# Comparison of crystals that contain zinc by calculated volume per atom, degree of spin polarisation near the Fermi level and density

Listed below are the volume per atom, degree of spin polarisation near the Fermi level and density of 6 crystals that contain zinc, as calculated with PBE in GPAW.

```
crystal            volume per atom (Å³)  degree of spin polarisation (%)  density (g/cm³)
MgZn2CuO4 (P-42m)                12.233                           100.00             4.80
ZnCrInFe (P4mm)                  15.310                            11.76             7.81
ZnCrGaFe (P4mm)                  13.505                            31.40             7.47
ZnCrAlFe (P4mm)                  13.398                            45.77             6.20
ZnCuO2 (P3m1)                    12.105                            40.19             5.52
ZnFeCoSi (F-43m)                 12.105                            71.13             7.14
```

Across the table, a higher degree of spin polarisation near the Fermi level mostly coincides with a lower density. The tendency does not hold for ZnFeCoSi and ZnCuO2. With a degree of spin polarisation near the Fermi level of 71.13 %, ZnFeCoSi exceeds ZnCuO2 (40.19 %), but its density, 7.14 g/cm³, is higher than that of ZnCuO2, 5.52 g/cm³.

The 3 crystals that contain chromium have a mean degree of spin polarisation near the Fermi level of 29.64 %, compared with 70.44 % for the remaining crystals. The highest degree of spin polarisation near the Fermi level in the table is found for MgZn2CuO4 (100.00 %), and the lowest degree of spin polarisation near the Fermi level for ZnCrInFe (11.76 %). A steady decline in the degree of spin polarisation near the Fermi level is observed when a single element is replaced by its heavier group homologues (ZnCrAlFe 45.77 %, ZnCrGaFe 31.40 %, ZnCrInFe 11.76 %).